### Computed density and effective hole mass for crystals that contain arsenic

The following table summarizes the density and effective hole mass of 10 crystals that contain arsenic, as calculated with VASP 6.6.1 at the LDA level.

```
crystal            density (g/cm³)  hole mass (mₑ)
Ba2TaAsO6 (Fm-3m)              7.6           0.325
BAs (zinc blende)              5.3           0.233
Al3GaSbAs3 (Cm)                4.3           0.179
AlIn2AsP2 (Imm2)               4.6           0.165
AlGa4As3P2 (R3m)               4.6           0.155
AlGa2As3 (P3m1)                4.9           0.148
Al2GaSb2As (Imm2)              4.6           0.123
AlGa4As5 (I-4)                 5.1           0.113
Ga5As4P (I-4)                  5.2           0.108
AlGa4As5 (R3m)                 5.1           0.101
```

The highest density in the table is found for Ba2TaAsO6 (7.6 g/cm³), and the lowest for Al3GaSbAs3 (4.3 g/cm³). Within this set, the density and the effective hole mass appear to be unrelated.

Volumes obtained with LDA are usually slightly smaller than measured ones, so that the densities are slightly too high.